Calculations with PBEsol in the unnamed plane-wave code gave the densities of the 7 crystals of two elements shown below. The mean atomic mass is not a computed result. It follows from the chemical formula.

```
crystal  structure  density (g/cm³)  mean atomic mass (u)
SrCa4         I4/m            1.929                  49.6
Mg2Co       P6_222            3.579                  35.8
TiAl        P4/nmm            3.865                  37.4
SiGe2       C222_1            4.926                  57.8
NaPd         Fd-3m            6.149                  64.7
PtGe2     fluorite           10.472                 113.4
Ga3W2         P4/m           12.752                 115.4
```

At the two ends of the range in density stand Ga3W2, with 12.752 g/cm³, and SrCa4, with 1.929 g/cm³. Crystals with a higher density tend to have a higher mean atomic mass as well. The trend does not hold for Mg2Co against SrCa4. Although Mg2Co has a higher density, 3.579 g/cm³ compared with 1.929 g/cm³, its mean atomic mass of 35.8 u is lower than the 49.6 u of SrCa4. With a volume per atom of 42.68 Å³ against 16.63 Å³ for Mg2Co, SrCa4 is the less dense of the two. Its heavier atoms do not offset this. Density is the ratio of mean atomic mass to volume per atom.